For 10 point defects in crystals that contain nitrogen, the distance to the site's neighbours, substitution energy and change in volume per atom were calculated with PET-OMat-S using UPET and are given below.

\begin{tabular}{lrrrrr}
\hline
crystal & crystal structure & defect & mean distance to neighbours (Å) & substitution energy (eV) & change in volume (\%) \\
\hline
Ti4C3N & Pm-3m & Bi-doped, cell of 32 atoms & 2.31 & 9.0 & 4.1 \\
GaInN2 & P-4m2 & Si-doped, −2\% biaxial strain in the (001) plane, cell of 32 atoms & 1.80 & -1.3 & -0.7 \\
VWN2 & Pmm2 & Mo-doped, cell of 32 atoms & 2.16 & -0.3 & -0.2 \\
Al4GaN5 & R3m & Ge-doped, cell of 40 atoms & 1.90 & 0.8 & -0.5 \\
Al5Ga2InN8 & P-42m & Cd-doped, cell of 32 atoms & 2.18 & 5.5 & 3.2 \\
Zr2Ti3N5 & R-3m & Sn-doped, cell of 40 atoms & 2.19 & 6.3 & 1.7 \\
NbN & WC type & Hf-doped, cell of 36 atoms & 2.26 & -0.9 & 0.4 \\
TaNbVN3 & R3 & Hf-doped, cell of 24 atoms & 2.22 & -0.6 & 0.7 \\
Al2GaN3 & P6\_3mc & Ge-doped, cell of 48 atoms & 1.91 & 3.1 & 0.2 \\
Hf2Ti2NbN5 & R3m & Sb-doped, cell of 40 atoms & 2.35 & 5.3 & 2.0 \\
\hline
\end{tabular}

In most cases, the change in volume per atom is larger where the distance to the site's neighbours is larger. Hf-doped NbN departs from this trend: its distance to the site's neighbours of 2.26 Å exceeds the 2.18 Å of Cd-doped Al5Ga2InN8, yet its change in volume per atom of 0.4 % is smaller than the 3.2 % of Cd-doped Al5Ga2InN8. A nearly equal distance to the site's neighbours does not imply a similar change in volume per atom: Mo-doped VWN2 and Cd-doped Al5Ga2InN8 show 2.16 Å and 2.18 Å, but -0.2 % and 3.2 %.

The defects considered carry no charge. Their energies are given for atoms exchanged with the pure elements.